### Crystals of three elements: volume per atom and density

Using r2SCAN as implemented in VASP, the volume per atom and density were computed for 19 crystals of three elements. The table summarizes these values.

| crystal | volume per atom (Å³) | density (g/cm³) |
|---|---|---|
| MgZn4O5 (Cm) | 11.8 | 5.127 |
| TiSn2O6 (C2) | 12.8 | 5.499 |
| Hg3SeS2 (R3) | 27.3 | 7.547 |
| NbTlS3 (Pnma) | 23.6 | 5.546 |
| Y2Te2Se (P-6m2) | 35.8 | 4.746 |
| Sc3GaN4 (Pm-3m) | 11.1 | 4.881 |
| Sc8Te3Se5 (Imm2) | 22.4 | 5.264 |
| ZrTi3N4 (C2/m) | 10.2 | 5.911 |
| Mg3Te2S (C2/m) | 23.3 | 4.278 |
| TiSnSe4 (Cmmm) | 25.2 | 5.306 |
| PdAs2O6 (P-31m) | 10.5 | 6.161 |
| Al3SbP2 (P3m1) | 23.3 | 3.150 |
| CdSnSb2 (P-4m2) | 35.0 | 5.636 |
| GeSnO4 (Pmmm) | 10.8 | 6.536 |
| Hf2CN (P2/m) | 12.0 | 13.284 |
| Ga2CdS4 (I-4) | 22.8 | 3.952 |
| Al2BN3 (I-4m2) | 8.8 | 3.347 |
| Si4Ge3Sn (Pmm2) | 22.7 | 4.109 |
| Al3In2N5 (R3m) | 12.4 | 5.090 |

Knowing the volume per atom of a crystal in this table does not allow a reliable guess at its density. A crystal's density follows from two quantities, the mean atomic mass and the volume per atom. Dividing the first by the second, in u and Å³, and multiplying by 1.6605 gives the density in g/cm³. The density ranges from 3.150 g/cm³ for Al3SbP2 to 13.284 g/cm³ for Hf2CN.